Crystals that contain oxygen compared by density and net spin moment per atom

This section collects density and net spin moment per atom for 9 crystals that contain oxygen. The values are results of PBE calculations carried out with the unnamed code.

```
crystal    structure  density (g/cm³)  net moment per atom (μB)
Co3NiO6           R3            6.246                      0.10
CoNi3O6           R3            6.052                      0.30
FeSnBi2O6         Cm            7.599                      0.40
LiHf2FeO6         R3            7.329                      0.50
Cr3WO8            Pm            5.741                      0.62
NaFeO2          R-3m            4.193                      1.24
VMn2AlO6          R3            4.728                      1.00
RuPbO3          Imma            9.364                      0.32
Pt3RhO8         P2/m           10.309                      0.07
```

There is a general tendency for the net spin moment per atom to be smaller in crystals whose density is higher. Not every pair follows the rule. For FeSnBi2O6 the density is 7.599 g/cm³ and for Co3NiO6 it is 6.246 g/cm³, yet the net spin moment per atom of FeSnBi2O6 (0.40 μB) is larger than that of Co3NiO6 (0.10 μB).